## Computed outward shift of the neighbours and maximum shift of a host atom of selected indium vacancies

The table lists the outward shift of the neighbours and maximum shift of a host atom of 11 indium vacancies, calculated with PBE in VASP.

```
crystal     crystal structure                                               defect  mean outward shift of neighbours (Å)  max. shift of a host atom (Å)
In2PN                     R3m           In vacancy (next to 4 P), cell of 31 atoms                                 −0.41                          0.470
Al3In3P2N4               P3m1           In vacancy (site 2 of 3), cell of 35 atoms                                 −0.41                          0.615
Ga3In3As5P               P3m1           In vacancy (site 3 of 3), cell of 35 atoms                                 −0.40                          0.450
In3AsPN                  P3m1  In vacancy (next to 1 As and 3 P), cell of 35 atoms                                 −0.39                          0.463
In6As5P                  P3m1           In vacancy (site 1 of 6), cell of 35 atoms                                 −0.33                          0.398
AlIn5As4P2                 Pm           In vacancy (site 4 of 5), cell of 23 atoms                                 −0.24                          0.306
Al3InP4                  P3m1                         In vacancy, cell of 31 atoms                                 −0.19                          0.308
In2AsP                  P-4m2                         In vacancy, cell of 31 atoms                                 −0.19                          0.336
Al2In2AsP3                R3m           In vacancy (next to 4 P), cell of 31 atoms                                 −0.13                          0.213
GaInAg2S4                 I-4                         In vacancy, cell of 31 atoms                                 −0.07                          0.227
Y2InN3                   Immm                         In vacancy, cell of 29 atoms                                  0.16                          0.197
```

The largest maximum shift of a host atom in the table is that of the In vacancy in Al3In3P2N4, 0.615 Å, and the smallest is that of the In vacancy in Y2InN3, 0.197 Å. Crystals with a larger maximum shift of a host atom mostly have a smaller outward shift of the neighbours. The trend is broken by the In vacancy in In2AsP and the In vacancy in AlIn5As4P2. With 0.336 Å, the In vacancy in In2AsP has a larger maximum shift of a host atom than the In vacancy in AlIn5As4P2 with 0.306 Å, but the outward shift of the neighbours of the In vacancy in In2AsP (−0.19 Å) is larger than that of the In vacancy in AlIn5As4P2 (−0.24 Å). Averaged over the 4 crystals that contain nitrogen, the maximum shift of a host atom is 0.436 Å, compared with 0.320 Å for the remaining crystals.